Crystals that contain gallium: calculated volume per atom and net spin moment per atom

The following table summarizes calculated volume per atom and net spin moment per atom for 16 crystals that contain gallium. The calculations employed PBE+U as implemented in VASP. The mean atomic mass is fixed by the chemical formula and therefore does not depend on the calculations.

```
crystal      structure  mean atomic mass (u)  volume per atom (Å³)  net moment per atom (μB)
Gd4Ga2Pd4Si       C2/c                111.11                 20.67                      2.66
GdGa3Ni2          Cmcm                 80.63                 16.31                      1.22
EuGa2Ni3        P6/mmm                 77.91                 15.80                      1.16
Mn5Ga2FeO12         Cm                 33.10                 10.37                      1.15
GdGaRu6Ge5        P6mm                 92.04                 16.04                      0.53
CsMnGaO4          Imm2                 45.94                 19.29                      0.43
Cr2Ga3AgO8        Pmna                 39.22                 11.33                      0.43
BaGaNiF7          C2/c                 39.87                 13.90                      0.20
Mn4GaInO7     P6_3/mmc                 39.71                 13.36                      0.00
GdGaSn2          I-42d                116.10                 26.02                      0.00
VGaO4           P3_121                 30.78                 17.17                      0.00
Ca2GaCoO5         Ima2                 32.09                 12.41                      0.00
Gd4Ga12Pt        Im-3m                 97.69                 19.34                      0.00
Gd4Ga6In6Ni      Im-3m                105.59                 21.90                      0.00
MnGaF5            Cmcm                 31.38                 13.64                      0.00
Ga2Co2SiO8        C2/m                 31.80                 10.12                      0.00
```

The volume per atom generally follows the mean atomic mass, being larger in crystals whose mean atomic mass is higher. This tendency is not without exceptions. Although Mn4GaInO7 has the higher mean atomic mass (39.71 u against 30.78 u for VGaO4), its volume per atom of 13.36 Å³ is smaller than that of VGaO4, 17.17 Å³. A comparable exception arises for Mn5Ga2FeO12 and MnGaF5. The higher mean atomic mass belongs to Mn5Ga2FeO12 (33.10 u, compared with 31.38 u for MnGaF5), but the volume per atom of Mn5Ga2FeO12, 10.37 Å³, is smaller than that of MnGaF5, 13.64 Å³. These results do not show that every crystal considered can be synthesised. Several of the structures are hypothetical.